For 12 crystals of space group I4/mmm, the volume per atom, heat capacity at 300 K, Grüneisen parameter and elastic constant C33 were calculated with PBEsol, using VASP 6.6.1. The results are given in the following table.

```
crystal	volume per atom (Å³)	isobaric heat capacity at 300 K (J/(K·mol of atoms))	Grüneisen parameter at 300 K	C33 (GPa)
Ca2As	26.39	25	1.61	119.0
Bi2TeO2	19.89	24	2.16	104.2
ZrAu2	18.24	25	2.29	292.5
YPd2Si2	16.63	23	1.96	235.7
Al3Ag	16.44	25	2.49	165.9
Ba2SnO4	16.43	22	1.66	204.6
W2Mo	15.60	24	1.71	531.0
LaNi2P2	14.91	24	2.24	182.8
LuNi2Si2	14.11	23	1.70	254.1
ZrCo2Si2	13.15	22	1.63	347.2
Ni2Si	12.09	22	1.53	206.5
Zr2TaC3	12.08	19	1.72	595.4
```

Of the crystals in the table, Ca2As had the largest volume per atom, at 26.39 Å³, and Zr2TaC3 the smallest, at 12.08 Å³. The volume per atom and the heat capacity at 300 K tended to rise together: where the volume per atom was larger, the heat capacity at 300 K was usually higher as well. This did not hold for Bi2TeO2 and Al3Ag. The volume per atom of Bi2TeO2, 19.89 Å³, exceeded that of Al3Ag, 16.44 Å³, but the heat capacity at 300 K of Bi2TeO2 was lower, at 24 J/(K·mol of atoms) against 25 J/(K·mol of atoms). Another exception involved YPd2Si2 and W2Mo. Although YPd2Si2 had the larger volume per atom, at 16.63 Å³ against 15.60 Å³ for W2Mo, its heat capacity at 300 K of 23 J/(K·mol of atoms) was lower than the 24 J/(K·mol of atoms) found for W2Mo. A mean volume per atom of 13.99 Å³ was found for the 4 crystals that contain silicon, and one of 17.50 Å³ for the rest.